Calculated data: band gaps of 16 crystals of two elements. Method: HSE06@PBE. Program: GPAW 26.7.0. Relaxation of the structures was done earlier, with r2SCAN. The mean atomic mass is not a calculated result. It follows from the formula.

\begin{tabular}{lrr}
\hline
crystal & band gap (eV) & mean atomic mass (u) \\
\hline
SiO2 (I4/mmm) & 7.194 & 20 \\
ZrO2 (P3\_121) & 6.146 & 41 \\
HfO2 (Fd-3m) & 6.090 & 70 \\
Si3N4 (P6\_3/m) & 5.802 & 20 \\
PbCl2 (P4\_2/mnm) & 3.868 & 93 \\
B6As (R-3m) & 3.394 & 20 \\
ZnO (P4\_2/mnm) & 2.600 & 41 \\
ZnTe (P6\_3mc) & 2.103 & 96 \\
In2O3 (Pnma) & 1.515 & 56 \\
SiC (R-3m) & 1.326 & 20 \\
Si5Ge (Pmma) & 1.137 & 36 \\
Si9Sn (I-4) & 1.127 & 37 \\
Ca2Si (antifluorite) & 1.106 & 36 \\
Ru2Ge3 (P-4c2) & 0.815 & 84 \\
Si7Sn (P-4m2) & 0.804 & 39 \\
GeTe (R3m) & 0.738 & 100 \\
\hline
\end{tabular}

SiO2 has the largest band gap in the table, 7.194 eV. GeTe has the smallest band gap, 0.738 eV. There is no clear link between band gap and mean atomic mass here. Similar band gap does not mean similar mean atomic mass here. Ru2Ge3 and Si7Sn have 0.815 eV and 0.804 eV, but 84 u and 39 u.